This table gives elastic constant C12, shear modulus and Debye temperature for 10 crystals that contain iodine. The values are not measured. They were calculated with PBEsol, using VASP 6.6.1.

| crystal | structure | C12 (GPa) | shear modulus (GPa) | elastic Debye temperature (K) |
|---|---|---|---|---|
| Cs2PtI6 | Fm-3m | 8.4 | 6.03 | 100.2 |
| TlI | rock salt | 3.7 | 7.35 | 101.1 |
| RbKPtI6 | F-43m | 11.0 | 5.68 | 103.1 |
| AlI | NiAs type | 4.6 | 7.83 | 145.3 |
| K2IBr | P4/mmm | 13.9 | 6.91 | 147.8 |
| NaI | rock salt | 7.7 | 9.24 | 161.5 |
| CsGeI2F | P4/mmm | 6.0 | 15.46 | 184.5 |
| Fe2AsI | P-6m2 | 49.0 | 17.35 | 197.7 |
| BaSrIN | R3m | 28.5 | 21.95 | 220.4 |
| Li6PIO5 | F-43m | 38.1 | 36.64 | 501.9 |

Li6PIO5 has the highest Debye temperature, 501.9 K. Cs2PtI6 has the lowest, 100.2 K. The Debye temperature and the shear modulus tend to rise together: a higher Debye temperature usually goes with a higher shear modulus. The tendency does not hold for RbKPtI6 and Cs2PtI6. For RbKPtI6, the Debye temperature is 103.1 K and the shear modulus is 5.68 GPa. For Cs2PtI6, they are 100.2 K and 6.03 GPa. So RbKPtI6 has the higher Debye temperature but the lower shear modulus.